This table collects calculated elastic constant C44 and longitudinal speed of sound for 17 crystals of space group I4/m, obtained with PET-OMat-S in UPET 0.3.1.

| crystal | C44 (GPa) | longitudinal speed of sound (km/s) |
|---|---|---|
| ThIn4C4 | 17.87 | 4.5 |
| AlNi4 | 116.19 | 6.1 |
| B2Te5 | 12.53 | 3.0 |
| Ni4W | 134.60 | 5.4 |
| Li4InH4 | 36.87 | 5.2 |
| Sc4InN5 | 143.90 | 8.3 |
| Li4GaH4 | 45.93 | 6.5 |
| Zr4HfN5 | 102.52 | 7.0 |
| LuSc4N5 | 154.14 | 8.1 |
| Pt4W | 135.40 | 4.3 |
| Sc4AlN5 | 164.98 | 9.7 |
| Nb5S4 | 85.07 | 6.2 |
| Zr5CN4 | 120.20 | 7.7 |
| Sc4GaN5 | 147.66 | 8.7 |
| Ag4TeSe5 | 17.00 | 3.5 |
| Ta4NbC4 | 141.97 | 6.2 |
| Ag4TeS5 | 18.15 | 3.6 |

- As a tendency, the elastic constant C44 grows with the longitudinal speed of sound across these crystals.
- Against this tendency, Li4GaH4 combines a higher longitudinal speed of sound than Pt4W (6.5 km/s against 4.3 km/s) with an elastic constant C44 that is lower (45.93 GPa against 135.40 GPa).
- A further exception is Zr4HfN5, which has a higher longitudinal speed of sound than Ni4W (7.0 km/s against 5.4 km/s) but a lower elastic constant C44 (102.52 GPa against 134.60 GPa).
- The mean elastic constant C44 is 15.89 GPa among the 3 crystals that contain tellurium and 110.52 GPa among the others.